**Computed density and density of states near the Fermi level for a set of crystals that contain zirconium**

For each of the 14 crystals that contain zirconium below, the density and density of states near the Fermi level were calculated with LAK, using VASP.

```
crystal,structure,density (g/cm³),DOS within 0.2 eV of the Fermi level (states/eV per atom)
ZrTiSi4,Amm2,4.43,0.212
CaLi2ZrAs4,P4mm,4.71,0.318
Zr5Al2C3,R-3m,5.37,0.276
ZrTiC2,R-3m,5.71,0.127
Zr3AlN,Cmcm,5.80,0.493
Zr2HfTiSi4,Pmm2,6.13,0.401
ZrTiWSi6,P2,6.15,0.229
Zr2Ti2NbN5,Immm,6.58,0.416
Zr5CN4,C2/m,6.91,0.288
Zr2NbCN2,Imm2,7.14,0.311
ZrTe,NiAs type,7.27,0.403
ZrMoCN,R3m,7.61,0.388
ZrMoN2,P-6m2,7.90,0.275
ZrHfGe2,P4/mmm,8.31,0.206
```

- In terms of density, ZrHfGe2 comes top with 8.31 g/cm³ and ZrTiSi4 bottom with 4.43 g/cm³.
- The density of states near the Fermi level and the density do not appear to be related in any consistent way here.
- With nearly identical density of states near the Fermi level (0.276 states/eV per atom for Zr5Al2C3, 0.275 states/eV per atom for ZrMoN2), the two crystals still show a clear difference in density: 5.37 g/cm³ and 7.90 g/cm³ respectively.